Calculations with PBEsol, performed in VASP, provide the longitudinal speed of sound, estimated Vickers hardness and Poisson's ratio of 14 crystals that contain gallium, which are shown in the table.

<table>
<tr><th>crystal</th><th>structure</th><th>longitudinal speed of sound (km/s)</th><th>estimated Vickers hardness (GPa)</th><th>Poisson's ratio</th></tr>
<tr><td>Al2GaBN4</td><td>I-42m</td><td>10.05</td><td>22.2</td><td>0.2370</td></tr>
<tr><td>AlGa2B3N6</td><td>P31m</td><td>9.69</td><td>21.3</td><td>0.2612</td></tr>
<tr><td>Ga3BP4</td><td>P-43m</td><td>6.78</td><td>9.8</td><td>0.2326</td></tr>
<tr><td>GaB3Sb4</td><td>Amm2</td><td>5.20</td><td>8.7</td><td>0.2242</td></tr>
<tr><td>Ga2BAs3</td><td>P3m1</td><td>5.36</td><td>7.9</td><td>0.2369</td></tr>
<tr><td>Al2GaAsP2</td><td>P3m1</td><td>6.44</td><td>6.9</td><td>0.2636</td></tr>
<tr><td>GaInP2</td><td>P-4m2</td><td>5.33</td><td>6.1</td><td>0.2705</td></tr>
<tr><td>Ga3In3AsP5</td><td>P3m1</td><td>5.12</td><td>5.8</td><td>0.2709</td></tr>
<tr><td>Ga4SbAs3</td><td>Pmm2</td><td>4.59</td><td>5.8</td><td>0.2465</td></tr>
<tr><td>Al2Ga2SbAs3</td><td>Pmm2</td><td>5.00</td><td>5.7</td><td>0.2585</td></tr>
<tr><td>Al3GaInAs5</td><td>Cm</td><td>5.13</td><td>5.6</td><td>0.2695</td></tr>
<tr><td>AlGa4Sb2As3</td><td>R3m</td><td>4.54</td><td>5.1</td><td>0.2634</td></tr>
<tr><td>Al2GaBSb4</td><td>Pmm2</td><td>4.59</td><td>4.9</td><td>0.2743</td></tr>
<tr><td>GaIn3Sb3P</td><td>Pm</td><td>3.77</td><td>3.3</td><td>0.3007</td></tr>
</table>

The highest longitudinal speed of sound in the table belongs to Al2GaBN4 (10.05 km/s), while GaIn3Sb3P has the lowest (3.77 km/s). A higher longitudinal speed of sound usually goes together with a higher estimated Vickers hardness in this table. A case that does not fit is that of Al3GaInAs5 and Ga4SbAs3. The longitudinal speed of sound is 5.13 km/s for Al3GaInAs5 and 4.59 km/s for Ga4SbAs3, and the estimated Vickers hardness is 5.6 GPa and 5.8 GPa, so the crystal with the higher longitudinal speed of sound here has the lower estimated Vickers hardness. Another case that runs against the tendency involves Al2GaAsP2 and GaB3Sb4. The longitudinal speed of sound is higher for Al2GaAsP2, at 6.44 km/s, than for GaB3Sb4, at 5.20 km/s, whereas the estimated Vickers hardness is lower for Al2GaAsP2 (6.9 GPa) than for GaB3Sb4 (8.7 GPa). Grouping the table shows a difference in longitudinal speed of sound: a mean of 4.62 km/s for the 6 crystals that contain antimony, and 6.74 km/s for the rest.